## Density, volume per atom and lattice parameter c for a set of crystals of space group C2/m that contain germanium

Here we list density, volume per atom and lattice parameter c for 7 crystals of space group C2/m that contain germanium. The calculations used Tersoff and were run in LAMMPS 22 Jul 2025. The column for mean atomic mass is taken from the formula. No calculation was needed for it.

```
crystal  density (g/cm³)  volume per atom (Å³)  mean atomic mass (u)   c (Å)
Si7Ge               2.75                20.335                 33.65  6.6837
Si4Ge               2.99                20.517                 36.99  9.4876
Si3Ge               3.16                20.638                 39.22  6.7140
SiGe3               4.66                21.935                 61.49  6.8529
SiGe4               4.79                22.073                 63.72  9.7144
SiGe7               5.00                22.278                 67.06  7.9581
Ge                  5.03                23.964                 72.63  6.6012
```

Knowing the density of a crystal here does not help predict its lattice parameter c. The lattice parameter c is largest for SiGe4 and smallest for Ge. The values are 9.7144 Å and 6.6012 Å.